Calculations with PET-OMat-S in UPET 0.3.1 gave the density and volume per atom of 9 crystals that contain bismuth, which are listed here. The mean atomic mass is derived from the formula of each crystal and is not a calculated quantity.

```
crystal               density (g/cm³)  mean atomic mass (u)  volume per atom (Å³)
BiSb (wurtzite)                   6.6                165.37                 41.36
Ba2Bi3 (Immm)                     7.5                180.32                 39.80
GaInBi2 (P3m1)                    6.7                150.63                 37.17
MgZn5Bi4 (P-42m)                  6.7                118.71                 29.47
ZnBiS (Pnma)                      6.1                102.14                 27.70
InAg2BiSb2 (R3m)                  7.9                130.51                 27.53
Al8BiAs7 (Pmm2)                   4.0                 59.33                 24.62
Al4W4BiSb3 (Imm2)                11.0                118.13                 17.78
LaAl2BiO6 (P4_2/mcm)              7.5                 49.78                 11.06
```

BiSb shows the largest volume per atom, 41.36 Å³, while LaAl2BiO6 shows the smallest volume per atom, 11.06 Å³. The volume per atom is mostly larger where the mean atomic mass is higher, though not in every case. Ba2Bi3 and BiSb run against this tendency: Ba2Bi3 has the higher mean atomic mass (180.32 u against 165.37 u), yet its volume per atom is smaller (39.80 Å³ against 41.36 Å³). Crystals that contain aluminium, 3 in number, average a volume per atom of 17.82 Å³. The rest average 33.84 Å³.